The table below holds 10 crystals of two elements. Its columns give the transverse speed of sound, elastic constant C44 and Young's modulus. The values come from calculations with MACE-MPA-0 in MACE.

| crystal | structure | transverse speed of sound (km/s) | C44 (GPa) | Young's modulus (GPa) |
|---|---|---|---|---|
| Si3Sn | R-3m | 2.9 | 29 | 80.4 |
| In3Rh2 | P-3m1 | 2.2 | 42 | 115.2 |
| CdO | rock salt | 2.3 | 42 | 113.5 |
| ThPt3 | P6_3/mmc | 1.8 | 45 | 150.2 |
| AlCu | NiAs type | 3.1 | 54 | 138.8 |
| ZrCr2 | cubic Laves | 2.3 | 59 | 107.4 |
| Co2Cu | CdI2 type | 3.1 | 73 | 224.9 |
| NiCu | P4/mmm | 2.7 | 105 | 167.6 |
| TaAl3 | I4/mmm | 4.0 | 133 | 279.0 |
| TaN | NiAs type | 3.3 | 137 | 433.0 |

Crystals with a higher Young's modulus mostly have a higher elastic constant C44 as well. This is a tendency, not a strict rule. One exception is In3Rh2 against ZrCr2. In3Rh2 has the higher Young's modulus (115.2 GPa against 107.4 GPa). Yet its elastic constant C44 is lower: 42 GPa against 59 GPa. TaN has the highest elastic constant C44 here, 137 GPa. Si3Sn has the lowest, 29 GPa.